### Carbon-doped crystals compared by gap between filled and empty levels and maximum atomic spin moment

This table holds 11 carbon-doped crystals. Each row gives the gap between filled and empty levels and maximum atomic spin moment, calculated with PBE in SIESTA 5.4.2. Before these calculations we relax all structures with PBEsol.

\begin{tabular}{lrrrr}
\hline
crystal & crystal structure & defect & gap between filled and empty levels (eV) & max. spin moment of an atom (μB) \\
\hline
AlN & zinc blende & C-doped, cell of 54 atoms & 0.000 & 0.417 \\
Y2GaN3 & P3m1 & C-doped, cell of 24 atoms & 0.000 & 0.470 \\
Sn3N4 & P6\_3/m & C-doped, cell of 28 atoms & 0.234 & 0.777 \\
P3N5 & Imm2 & C-doped, cell of 32 atoms & 0.278 & 0.573 \\
Si2GeN4 & Pm & C-doped, cell of 28 atoms & 0.476 & 0.702 \\
MgGeN2 & Pna2\_1 & C-doped, cell of 32 atoms & 0.585 & 0.652 \\
TiSi2Ge3N8 & Pm & C-doped, cell of 42 atoms & 0.621 & 0.614 \\
MgZnSi2N4 & Pc & C-doped, cell of 32 atoms & 0.657 & 0.491 \\
Si3N4 & I-43d & C-doped, cell of 28 atoms & 0.901 & 0.626 \\
Ge3N4 & P31c & C-doped, cell of 28 atoms & 1.001 & 0.641 \\
NaNO2 & Imm2 & C-doped, cell of 32 atoms & 1.053 & 0.533 \\
\hline
\end{tabular}

C-doped Sn3N4 has the largest maximum atomic spin moment in the table, at 0.777 μB. C-doped AlN has the smallest, at 0.417 μB. The gap between filled and empty levels neither rises nor falls in any clear way with the maximum atomic spin moment here. The mean maximum atomic spin moment is 0.652 μB for the 4 crystals that contain germanium and 0.555 μB for all others.